# Maximum gap near the Fermi level and distance to the site's neighbours: values for point defects in crystals that contain barium

Listed here are 14 point defects in crystals that contain barium with their maximum gap near the Fermi level and distance to the site's neighbours. The values were calculated with PBE, using VASP.

| crystal | crystal structure | defect | max. gap near the Fermi level (eV) | mean distance to neighbours (Å) |
|---|---|---|---|---|
| BaSi2 | Pnma | As-doped, cell of 24 atoms | 0.8 | 2.4752 |
| Ba2TaAlO6 | P4/mmm | Si-doped, cell of 40 atoms | 1.3 | 1.8778 |
| Ba2ZrHfO6 | Fm-3m | K-doped, cell of 40 atoms | 3.4 | 3.0292 |
| Ba2LaSbO6 | R-3 | P-doped, cell of 40 atoms | 1.9 | 2.3824 |
| BaSnO3 | cubic perovskite | Sr-doped, cell of 40 atoms | 0.4 | 2.9198 |
| BaSnS2 | P2_1/c | La-doped, cell of 32 atoms | 1.5 | 2.9738 |
| BaZr2PbO6 | Pmm2 | 8.33% Cl | 3.0 | 2.5543 |
| BaSrLiReO6 | F-43m | Mo-doped, cell of 40 atoms | 1.8 | 1.9309 |
| Ba2ZrSnO6 | P4/mmm | Sc-doped, cell of 40 atoms | 2.0 | 2.1314 |
| BaSeS | Cc | As-doped, cell of 24 atoms | 0.3 | 2.3853 |
| BaTiFe2O6 | R3 | Nb-doped, cell of 40 atoms | 0.8 | 2.0208 |
| BaPt2S3 | P4_12_12 | Ca-doped, cell of 24 atoms | 1.0 | 3.4695 |
| Ba3Ta2CdO9 | P-3m1 | Nb-doped, cell of 30 atoms | 3.2 | 2.0241 |
| BaTiO3 | Cmm2 | Zr-doped, +3% biaxial strain in the (110) plane, cell of 30 atoms | 1.9 | 1.9989 |

No crystal in the table exceeds the maximum gap near the Fermi level of K-doped Ba2ZrHfO6, which is 3.4 eV, and none falls below that of As-doped BaSeS, which is 0.3 eV. Within this set, knowing the distance to the site's neighbours of a crystal says little about its maximum gap near the Fermi level. P-doped Ba2LaSbO6 and As-doped BaSeS have almost the same distance to the site's neighbours (2.3824 Å and 2.3853 Å), but their maximum gaps near the Fermi level differ clearly: 1.9 eV against 0.3 eV. A mean maximum gap near the Fermi level of 2.8 eV is found for the 3 crystals that contain zirconium, and one of 1.4 eV for the remainder.